Crystals of space group F-43m that contain hydrogen: lattice parameter a, maximum zone-centre phonon frequency without LO shift and minimum optical phonon frequency

This table holds lattice parameter a, maximum zone-centre phonon frequency without LO shift and minimum optical phonon frequency for 6 crystals of space group F-43m that contain hydrogen. The calculations used SevenNet-0 as implemented in SevenNet 0.13.0.

| crystal | a (Å) | max. phonon at Γ, no LO shift (cm⁻¹) | min. optical phonon at Γ (cm⁻¹) |
|---|---|---|---|
| BaMgFeH6 | 7.2962 | 1719.3 | −587.32 |
| MgFePbH6 | 6.8471 | 1902.2 | −564.91 |
| SrMgFeH6 | 7.0052 | 1930.3 | −488.71 |
| BaCdFeH6 | 7.3509 | 1605.9 | −460.64 |
| CaMgFeH6 | 6.7538 | 2028.8 | −344.90 |
| BaCaFeH6 | 7.5436 | 1626.9 | −78.20 |

The largest lattice parameter a is found for BaCaFeH6 (7.5436 Å), the smallest lattice parameter a for CaMgFeH6 (6.7538 Å). In most cases, the crystal with the larger lattice parameter a has the lower maximum zone-centre phonon frequency without LO shift. SrMgFeH6 is an exception. Its lattice parameter a is larger than that of MgFePbH6 (7.0052 Å against 6.8471 Å), but its maximum zone-centre phonon frequency without LO shift is higher (1930.3 cm⁻¹ against 1902.2 cm⁻¹). The 3 crystals that contain barium have a mean lattice parameter a of 7.3969 Å. For the others, the mean is 6.8687 Å. The lattice parameter a goes up with each step down the group. The values are CaMgFeH6 6.7538 Å, SrMgFeH6 7.0052 Å, BaMgFeH6 7.2962 Å.

Read negative frequencies in the table as imaginary ones. If one occurs, the structure is not stable in this form.